Calculated mean nearest-neighbour distance, minimum direct gap and ionisation energy of single layers

We calculated the mean nearest-neighbour distance, minimum direct gap and ionisation energy of 7 single layers with vdW-DF-C09, using SIESTA, and collected the results in the table below.

| crystal | mean nearest-neighbour distance (Å) | minimum direct gap (eV) | ionisation energy (eV) |
|---|---|---|---|
| PtO2 | 2.04 | 2.151 | 7.11 |
| InS | 2.54 | 2.105 | 6.41 |
| ZrHf2Se6 | 2.67 | 0.596 | 5.64 |
| MgI2 | 2.76 | 3.934 | 5.95 |
| GeBi2Te4 | 3.04 | 1.203 | 5.24 |
| SnBi2Te4 | 3.11 | 0.999 | 5.16 |
| PbBi2Te4 | 3.13 | 1.367 | 5.44 |

Looking at the ionisation energy, PtO2 comes out on top with 7.11 eV, and SnBi2Te4 comes last with 5.16 eV. Crystals with a higher ionisation energy tend to have a smaller mean nearest-neighbour distance, though not in every case. One exception is MgI2 compared with ZrHf2Se6: MgI2 has the higher ionisation energy of the two (5.95 eV against 5.64 eV), yet its mean nearest-neighbour distance is larger (2.76 Å against 2.67 Å).